Below are calculated values of work function, mean nearest-neighbour distance and density of states near the Fermi level for 8 films with (001) faces that contain carbon. The calculations used PBEsol in GPAW 26.7.0.

\begin{tabular}{lrrrrr}
\hline
crystal & crystal structure & film & work function (eV) & mean nearest-neighbour distance (Å) & DOS within 0.2 eV of the Fermi level (states/eV per atom) \\
\hline
HfC(001) & rock salt & 6.9 Å & 3.94 & 2.26 & 0.2 \\
Hf2TiC3(001) & – & 14 Å, Ti at the surface & 4.83 & 2.20 & 0.1 \\
ZrTa2C3(001) & I4/mmm & 6.8 Å & 3.64 & 2.19 & 0.3 \\
TaC(001) & – & 11 Å, Ta at the surface & 3.70 & 2.17 & 0.4 \\
TiC(001) & rock salt & 17.2 Å & 4.57 & 2.12 & 0.1 \\
Ti2C(001) & Fd-3m & 8.5 Å & 3.86 & 2.07 & 0.6 \\
Mo2C(001) & Pbcn & 10.4 Å & 3.72 & 2.07 & 0.7 \\
Co2C(001) & Pnnm & 4.3 Å & 5.04 & 1.84 & 1.2 \\
\hline
\end{tabular}

In this table, the density of states near the Fermi level tends to be lower where the mean nearest-neighbour distance is larger. ZrTa2C3(001) has a larger mean nearest-neighbour distance than TiC(001), at 2.19 Å against 2.12 Å. Yet its density of states near the Fermi level is higher, at 0.3 states/eV per atom against 0.1 states/eV per atom.